Table of formation energy, shear modulus and elastic constant C12 for crystals that contain barium

For 15 crystals that contain barium, the formation energy, shear modulus and elastic constant C12 were calculated with r2SCAN using VASP 6.6.1, and the results are collected below.

```
crystal               formation energy (eV/atom)  shear modulus (GPa)  C12 (GPa)
BaCl2 (fluorite)                           −2.94                13.00      20.73
Ba2ZrTiO6 (P4/mmm)                         −3.54               109.20     102.35
BaS (rock salt)                            −2.43                26.33      16.74
BaPb2 (CdI2 type)                          −0.66                16.98      21.23
Ba2TiSnO6 (P4mm)                           −2.96                98.84      84.01
BaIn3 (Cu3Au type)                         −0.33                22.08      21.59
Ba3P (P6_3/mcm)                            −0.71                 4.64       4.72
Ba2CoWO6 (Fm-3m)                           −2.62                43.44     136.65
Ba2InSbO6 (P4/mmm)                         −2.39                85.27      88.55
Ba2Si (antifluorite)                       −0.38                11.98       8.56
BaCu2S2 (I4/mmm)                           −1.12                33.55      24.86
Ba2ZrPbO6 (P4/mmm)                         −2.80                87.51      76.38
BaZr2PbO6 (P4/mmm)                         −3.18                90.74      93.24
Ba2HfTiO6 (Fm-3m)                          −3.60               112.47     103.76
BaAgBi (P6_3/mmc)                          −0.80                24.71      32.08
```

Crystals with a higher elastic constant C12 tend to have a higher shear modulus as well. The trend does not hold for Ba2CoWO6 and Ba2TiSnO6, among others: Ba2CoWO6 has the higher elastic constant C12 of the two (136.65 GPa against 84.01 GPa) but a lower shear modulus (43.44 GPa against 98.84 GPa).